Crystals that contain zinc: longitudinal speed of sound, mean nearest-neighbour distance, Debye temperature and minimum optical phonon frequency

Below are longitudinal speed of sound, mean nearest-neighbour distance, Debye temperature and minimum optical phonon frequency of 10 crystals that contain zinc. All values come from PBEsol calculations in Quantum ESPRESSO.

```json
[
  {"crystal": "SrZn2N2 (P-3m1)", "longitudinal speed of sound (km/s)": 6.15, "mean nearest-neighbour distance (Å)": 2.2145, "elastic Debye temperature (K)": 512, "min. optical phonon at Γ (cm⁻¹)": 130},
  {"crystal": "MgZnSn2O6 (R3)", "longitudinal speed of sound (km/s)": 6.26, "mean nearest-neighbour distance (Å)": 2.0367, "elastic Debye temperature (K)": 476, "min. optical phonon at Γ (cm⁻¹)": 125},
  {"crystal": "ZnBeS2 (P3m1)", "longitudinal speed of sound (km/s)": 6.48, "mean nearest-neighbour distance (Å)": 2.1548, "elastic Debye temperature (K)": 466, "min. optical phonon at Γ (cm⁻¹)": 108},
  {"crystal": "ZnAlPS (R3m)", "longitudinal speed of sound (km/s)": 6.46, "mean nearest-neighbour distance (Å)": 2.3138, "elastic Debye temperature (K)": 433, "min. optical phonon at Γ (cm⁻¹)": 85},
  {"crystal": "Mg2ZnCdS4 (C2/m)", "longitudinal speed of sound (km/s)": 5.84, "mean nearest-neighbour distance (Å)": 2.5724, "elastic Debye temperature (K)": 414, "min. optical phonon at Γ (cm⁻¹)": 76},
  {"crystal": "ZnSiS3 (Cc)", "longitudinal speed of sound (km/s)": 4.72, "mean nearest-neighbour distance (Å)": 2.1375, "elastic Debye temperature (K)": 343, "min. optical phonon at Γ (cm⁻¹)": 76},
  {"crystal": "Zn2BeSe2S (Imm2)", "longitudinal speed of sound (km/s)": 5.11, "mean nearest-neighbour distance (Å)": 2.2899, "elastic Debye temperature (K)": 343, "min. optical phonon at Γ (cm⁻¹)": 67},
  {"crystal": "ZnAlSbS (R3m)", "longitudinal speed of sound (km/s)": 4.73, "mean nearest-neighbour distance (Å)": 2.4139, "elastic Debye temperature (K)": 296, "min. optical phonon at Γ (cm⁻¹)": 54},
  {"crystal": "ZnAl2Se4 (I-4)", "longitudinal speed of sound (km/s)": 4.19, "mean nearest-neighbour distance (Å)": 2.4125, "elastic Debye temperature (K)": 280, "min. optical phonon at Γ (cm⁻¹)": 81},
  {"crystal": "NaZn3 (Cu3Au type)", "longitudinal speed of sound (km/s)": 3.64, "mean nearest-neighbour distance (Å)": 2.8669, "elastic Debye temperature (K)": 241, "min. optical phonon at Γ (cm⁻¹)": 75}
]
```

A higher minimum optical phonon frequency generally goes with a higher Debye temperature in this set. One exception is ZnAl2Se4 compared with Zn2BeSe2S: its minimum optical phonon frequency is higher (81 cm⁻¹ against 67 cm⁻¹), but its Debye temperature is lower (280 K against 343 K).